Crystals that contain oxygen compared by band gap on the k-point mesh and maximum atomic spin moment

We calculated the band gap on the k-point mesh and maximum atomic spin moment of 7 crystals that contain oxygen with r2SCAN, running the calculations in VASP. The table gathers the results. Before these calculations, the crystal structures had been relaxed with a different method, PBE+U. Gaps under 0.1 eV are given as zero. One column needs no calculation at all: the mean atomic mass comes straight from the formula.

<table>
<tr><th>crystal</th><th>structure</th><th>gap on the k-point mesh (eV)</th><th>mean atomic mass (u)</th><th>max. spin moment of an atom (μB)</th></tr>
<tr><td>V2Cr2O5F7</td><td>C2</td><td>0.9</td><td>26.18</td><td>2.59</td></tr>
<tr><td>KV2FeO7</td><td>P2/c</td><td>1.4</td><td>28.07</td><td>4.09</td></tr>
<tr><td>CaMnO3</td><td>Pnma</td><td>0.8</td><td>28.60</td><td>2.88</td></tr>
<tr><td>VMnGeO4</td><td>I2_12_12_1</td><td>0.0</td><td>34.64</td><td>4.52</td></tr>
<tr><td>MnGaFeO4</td><td>Imma</td><td>0.7</td><td>34.93</td><td>4.39</td></tr>
<tr><td>Lu3ScV4O16</td><td>C222</td><td>3.0</td><td>42.90</td><td>0.00</td></tr>
<tr><td>Ba2ScMn3O8</td><td>P4/mmm</td><td>0.0</td><td>43.74</td><td>3.95</td></tr>
</table>

Sort the rows by maximum atomic spin moment and the band gap on the k-point mesh mostly drops as you go, so a larger maximum atomic spin moment usually means a smaller band gap on the k-point mesh. The trend breaks for KV2FeO7 and CaMnO3: KV2FeO7 has a larger maximum atomic spin moment (4.09 μB, against 2.88 μB for CaMnO3), but the band gap on the k-point mesh of KV2FeO7 is larger, at 1.4 eV against 0.8 eV. The 4 crystals that contain manganese have a mean maximum atomic spin moment of 3.93 μB. For the others the mean is 2.23 μB. The largest maximum atomic spin moment belongs to VMnGeO4 (4.52 μB), the smallest to Lu3ScV4O16 (0.00 μB).